### Band gaps of crystals of space group P-4m2 that contain selenium

The workflow computed band gaps for 8 crystals of space group P-4m2 that contain selenium. It used PBE as the method and CP2K as the program. The results are collected in the following table. The crystal structures were relaxed beforehand with PBEsol. The mean atomic mass is not a calculated result. It follows directly from the chemical formula.

```
crystal   mean atomic mass (u)  band gap (eV)
Zn2SeS                      60           1.65
Zn2TeSe                     84           1.01
Cd2TeSe                    108           0.52
ZrHfSe4                     98           0.25
ZrSnSe4                     88           0.00
ZrTiSe4                     76           0.00
Ni2TeSe                     81           0.00
HfSn3Se8                    97           0.00
```

Knowing the band gap of a crystal in this table says little about its mean atomic mass. Averaged over the 3 crystals that contain zirconium, the band gap is 0.08 eV. Averaged over the others, it is 0.64 eV.